### Computed volume per atom and shear modulus of crystals of space group C2/m

We calculate the volume per atom and shear modulus of 10 crystals of space group C2/m with PET-OMat-S, using UPET, and collect the results in the table below. The formula fixes the mean atomic mass, so this column is not a calculated result.

| crystal | volume per atom (Å³) | shear modulus (GPa) | mean atomic mass (u) |
|---|---|---|---|
| ZrTi2CrC4 | 10.5 | 146 | 35.9 |
| MnNiPd2O4 | 11.5 | 70 | 48.8 |
| Al2PtRh | 14.7 | 54 | 88.0 |
| RbKLu2S4 | 25.8 | 29 | 75.3 |
| ZnNi3Pt2 | 12.9 | 69 | 105.3 |
| CuAgPd2 | 15.1 | 46 | 96.1 |
| HfV2IrO8 | 11.1 | 96 | 50.0 |
| Y2Sc3N5 | 12.9 | 130 | 38.3 |
| KLaAl8 | 22.2 | 27 | 39.4 |
| Ti4ZnAu | 16.8 | 48 | 75.6 |

Among the crystals, ZrTi2CrC4 reaches the highest shear modulus with 146 GPa, while KLaAl8 shows the lowest shear modulus with 27 GPa. Sorting by volume per atom, we find that the shear modulus mostly falls as the volume per atom rises. Y2Sc3N5 departs from this tendency. Its volume per atom is larger than that of MnNiPd2O4 (12.9 Å³ against 11.5 Å³), but its shear modulus is higher (130 GPa against 70 GPa).